Volume per atom, formation energy and density across a set of crystals of two elements

The workflow computed volume per atom, formation energy and density for 7 crystals of two elements. It used PET-OMAD-S as the method and UPET 0.3.1 as the program. The results are collected in the following table. The mean atomic mass is fixed by the composition. The calculations play no part in it.

| crystal | volume per atom (Å³) | mean atomic mass (u) | formation energy (eV/atom) | density (g/cm³) |
|---|---|---|---|---|
| Cd3Au (Cu3Au type) | 19.1 | 134 | -0.12 | 11.64 |
| Mo3Ge (Pm-3n) | 14.8 | 90 | -0.21 | 10.14 |
| Ti3Pd5 (P4/mmm) | 15.0 | 84 | -0.63 | 9.33 |
| ScTe (P6_3/mmc) | 24.3 | 86 | -1.23 | 5.89 |
| SiC (WC type) | 8.9 | 20 | 1.03 | 3.74 |
| Si13Ge (R3) | 20.2 | 31 | 0.00 | 2.57 |
| Mg2Sc (P6_3/mmc) | 23.0 | 31 | 0.03 | 2.26 |

As a rule, the mean atomic mass is higher in crystals whose density is higher. Compare SiC with Mg2Sc. The density is 3.74 g/cm³ for SiC and 2.26 g/cm³ for Mg2Sc, so it is higher for SiC. The mean atomic mass is 20 u for SiC and 31 u for Mg2Sc, which is lower for SiC. Although the atoms of Mg2Sc are heavier than those of SiC, Mg2Sc has the lower density. This follows from the larger room its atoms occupy, with a volume per atom of 23.0 Å³ against 8.9 Å³. Of all crystals in the table, Cd3Au has the highest density, with 11.64 g/cm³. Mg2Sc has the lowest, with 2.26 g/cm³.